The table gives distance to the site's neighbours and change in volume per atom for 10 point defects in crystals that contain lithium, calculated with PBEsol in GPAW 26.7.0.

```json
[
  {"crystal": "Li2ZnGe", "crystal structure": "F-43m", "defect": "In-doped, cell of 32 atoms", "mean distance to neighbours (Å)": 2.795, "change in volume (%)": 4.14},
  {"crystal": "LiYCu4", "crystal structure": "F-43m", "defect": "Cd-doped, cell of 24 atoms", "mean distance to neighbours (Å)": 2.601, "change in volume (%)": 3.00},
  {"crystal": "LiZn3", "crystal structure": "P6_3/mmc", "defect": "5.56% Ag", "mean distance to neighbours (Å)": 2.707, "change in volume (%)": 1.23},
  {"crystal": "LiScTe4", "crystal structure": "P2_1/c", "defect": "Bi-doped, cell of 24 atoms", "mean distance to neighbours (Å)": 2.970, "change in volume (%)": 0.47},
  {"crystal": "Li2GePbSe4", "crystal structure": "I-4", "defect": "Sb-doped, cell of 32 atoms", "mean distance to neighbours (Å)": 2.782, "change in volume (%)": -0.57},
  {"crystal": "Li3BS3", "crystal structure": "Pnma", "defect": "Be-doped, cell of 28 atoms", "mean distance to neighbours (Å)": 2.017, "change in volume (%)": -0.62},
  {"crystal": "Li3LaMn2", "crystal structure": "P6/mmm", "defect": "Y-doped, cell of 36 atoms", "mean distance to neighbours (Å)": 2.966, "change in volume (%)": -1.01},
  {"crystal": "NaLiFe2As2", "crystal structure": "P4mm", "defect": "P-doped, cell of 24 atoms", "mean distance to neighbours (Å)": 2.194, "change in volume (%)": -1.28},
  {"crystal": "Li3Ag5", "crystal structure": "P3m1", "defect": "20% Zn", "mean distance to neighbours (Å)": 2.805, "change in volume (%)": -1.79},
  {"crystal": "Li2Si", "crystal structure": "R-3m", "defect": "Zn-doped, cell of 24 atoms", "mean distance to neighbours (Å)": 2.828, "change in volume (%)": -2.22}
]
```

The distance to the site's neighbours ranges from 2.017 Å for Be-doped Li3BS3 to 2.970 Å for Bi-doped LiScTe4. The distance to the site's neighbours and the change in volume per atom appear unrelated across this table. For In-doped Li2ZnGe and Zn-doped Li2Si the distance to the site's neighbours is nearly equal, 2.795 Å against 2.828 Å, whilst the change in volume per atom is 4.14 % against -2.22 %.